Crystals of space group P4/nmm and their band gaps

The table below lists the band gaps of 13 crystals of space group P4/nmm, calculated with AM05 in Quantum ESPRESSO 7.5. The structures used here come from an earlier relaxation with r2SCAN, a different method. Unlike the other columns, the mean atomic mass comes from the chemical formula, not from the calculations.

\begin{tabular}{lrr}
\hline
crystal & mean atomic mass (u) & band gap (eV) \\
\hline
CaClF & 31.51 & 5.6 \\
SrClF & 47.36 & 5.9 \\
SnClF & 57.72 & 2.3 \\
LaCuSO & 62.63 & 1.6 \\
BaClF & 63.93 & 5.4 \\
WMoSi4 & 65.36 & 0.0 \\
LaCuSeO & 74.36 & 1.5 \\
PbClF & 87.22 & 3.4 \\
LaTeCl & 100.65 & 0.6 \\
TiAu & 122.42 & 0.0 \\
VAu & 123.96 & 0.0 \\
ZrAu & 144.10 & 0.0 \\
TaAu & 188.96 & 0.0 \\
\hline
\end{tabular}

Compare CaClF 5.6 eV, SrClF 5.9 eV, BaClF 5.4 eV: one element moves down its group, yet the band gap changes direction along the way. There is a clear tendency in the table. Crystals whose band gap is larger usually have a mean atomic mass that is lower. An exception is LaTeCl: its band gap is larger than that of WMoSi4 (0.6 eV against 0.0 eV), yet its mean atomic mass is higher (100.65 u against 65.36 u). Mean band gap: 4.5 eV for the 5 crystals that contain fluorine, 0.5 eV for all others.

Keep in mind that AM05 usually gives band gaps below the measured values.